## Table of surface energy and mean nearest-neighbour distance for films with (110) faces

This table covers surface energy and mean nearest-neighbour distance for 14 films with (110) faces. The numbers come from calculations. They were run in UPET with PET-OMAD-S.

| crystal | crystal structure | film | surface energy (J/m²) | mean nearest-neighbour distance (Å) |
|---|---|---|---|---|
| TaB(110) | rock salt | 11.4 Å | 4.09 | 2.2423 |
| CdS(110) | rock salt | 17.2 Å | 0.72 | 2.6345 |
| AlAs(110) | zinc blende | 4.0 Å | 0.68 | 2.4056 |
| AlCuSe2(110) | I-42d | 6.0 Å | 0.38 | 2.3555 |
| SrS(110) | rock salt | 12.8 Å | 0.88 | 2.8965 |
| LaTaO4(110) | Cmc2_1 | 11.4 Å | 0.60 | 1.9880 |
| TiPtGe(110) | half-Heusler | 10.5 Å | 2.01 | 2.5142 |
| WMoSi4(110) | Cmme | 7.8 Å | 2.71 | 2.4479 |
| CdO(110) | zinc blende | 5.5 Å | 0.86 | 2.1062 |
| TaP(110) | I4_1md | 4.7 Å | 2.39 | 2.4909 |
| ZrHfCN(110) | P4/mmm | 4.6 Å | 1.60 | 2.1603 |
| Sc4AlN5(110) | I4/m | 19.6 Å | 2.14 | 2.1195 |
| Sr2Si(110) | Pnma | 4.3 Å | 0.46 | 3.0980 |
| MgO(110) | zinc blende | 11.2 Å | 1.44 | 1.9436 |

Compare the mean nearest-neighbour distance with the surface energy. No clear pattern appears. Group the crystals by whether they contain tantalum. The 3 that do average 2.36 J/m² in surface energy. The others average 1.26 J/m². Among these crystals, TaB(110) has the highest surface energy. AlCuSe2(110) has the lowest one.